Using r2SCAN in VASP, we calculated the degrees of spin polarisation near the Fermi level of 7 crystals that contain iron, and the results are listed below. The structures used here had been relaxed beforehand with a different method, PBEsol. For mean atomic mass, the formula is all that is needed, so this column is not a calculated property.

```
crystal	mean atomic mass (u)	degree of spin polarisation (%)
FeCo (R-3m)	57.39	67
La2AlFeSe6 (Fm-3m)	83.45	35
AlFe3H (Pm-3m)	39.11	28
Fe3Ni (P4/mmm)	56.56	56
Fe4Ni3 (I4mm)	57.07	57
Fe2CoPt2Ir3 (Pmm2)	142.18	12
Fe2Co5Ni (P4/mmm)	58.13	72
```

No clear pattern connects mean atomic mass with degree of spin polarisation near the Fermi level across the table.